### Maximum atomic spin moment and change in volume per atom in point defects in crystals that contain chromium

What follows is a table of maximum atomic spin moment and change in volume per atom for 11 point defects in crystals that contain chromium, all of it calculated with PBE in the unnamed code.

```
crystal    crystal structure                                                              defect  max. spin moment of an atom (μB)  change in volume (%)
CrNiTe2                P-3m1                                                            8.33% Sb                               3.0                 −0.53
NbCrW2P2                P4mm                                          Mn-doped, cell of 24 atoms                               1.2                 −2.41
Cr4AlCuS8              F-43m                                          Mn-doped, cell of 28 atoms                               2.6                 −1.01
TaCrMoC3                P3m1                     11.1% V, +1% biaxial strain in the (0001) plane                               1.6                 −0.31
ZnCr2O4             I4_1/amd                                           N-doped, cell of 28 atoms                               2.3                 −0.35
CrFeO3                   R-3                                          Ni-doped, cell of 40 atoms                               3.5                 −0.62
VCr2AlO6                  R3                                          Sn-doped, cell of 40 atoms                               2.5                  3.10
HfTaCr4N6               P3m1                                                              25% Ru                               1.9                  3.18
NaLiCr2O4                P-1                                          Pb-doped, cell of 32 atoms                               2.4                  7.09
CrAgSe2                  R3m  Pb-doped, +1% biaxial strain in the (0001) plane, cell of 28 atoms                               3.0                  3.07
CrN                   I4/mmm                                           S-doped, cell of 32 atoms                               2.1                  3.16
```

Of all the crystals in the table, Ni-doped CrFeO3 has the largest maximum atomic spin moment, 3.5 μB. The smallest maximum atomic spin moment, 1.2 μB, belongs to Mn-doped NbCrW2P2. Knowing the maximum atomic spin moment of a crystal in this table does not help much in guessing its change in volume per atom.